Minimum direct gap and ionisation energy of sheets that contain chlorine

We calculated minimum direct gap and ionisation energy for 7 sheets that contain chlorine with LDA, using PySCF. The table gives the results. The crystal structures were relaxed beforehand with PBE+D3(BJ).

```
crystal,form,minimum direct gap (eV),ionisation energy (eV)
CdCl2,2 layers,3.43,8.23
ZnCdCl4,single layer,3.83,8.13
LiGaCl4,2 layers,3.10,8.08
Cd3HgBr3Cl5,single layer,2.64,7.68
ZrNCl,2 layers,2.06,6.99
CuCl,3 layers,2.16,6.09
Bi4AsTe4Cl,single layer,0.47,5.05
```

ZnCdCl4 has the largest minimum direct gap in the table, 3.83 eV. The smallest minimum direct gap, 0.47 eV, belongs to Bi4AsTe4Cl. A higher ionisation energy generally goes with a larger minimum direct gap in this set. Against this tendency, CdCl2 has a higher ionisation energy than ZnCdCl4 (8.23 eV against 8.13 eV) and still a smaller minimum direct gap (3.43 eV against 3.83 eV). Separating the 3 crystals that contain cadmium gives a mean minimum direct gap of 3.30 eV for them and 1.95 eV for the rest.